Crystals of three elements: volume per atom and formation energy

This table holds calculated volume per atom and formation energy for 9 crystals of three elements. The method is MACE-MPA-0+D3(BJ), and the program is MACE.

| crystal | volume per atom (Å³) | formation energy (eV/atom) |
|---|---|---|
| Al2CdS4 (spinel) | 19.20 | -1.0763 |
| CdSnO3 (R-3) | 13.23 | -1.6734 |
| La2Se2O (Pnma) | 24.14 | -2.7054 |
| Si3CO8 (C2) | 11.64 | -2.4580 |
| Al3Sb2As (P3m1) | 26.64 | -0.1673 |
| LiTaO3 (R-3c) | 10.72 | -2.9089 |
| Sb4Te3S3 (P2_1/m) | 28.78 | -0.2053 |
| NaTlO2 (R-3m) | 13.58 | -1.3075 |
| ZrHfS6 (Pm) | 20.23 | -1.3705 |

The formation energy ranges from -2.9089 eV/atom for LiTaO3 up to -0.1673 eV/atom for Al3Sb2As. Crystals with a higher formation energy mostly have a larger volume per atom too. Compare NaTlO2 and La2Se2O. The formation energy of NaTlO2 is higher, -1.3075 eV/atom against -2.7054 eV/atom, but its volume per atom is smaller: 13.58 Å³ against 24.14 Å³. Mean formation energy: -2.2106 eV/atom for the 5 crystals that contain oxygen, -0.7048 eV/atom for all others.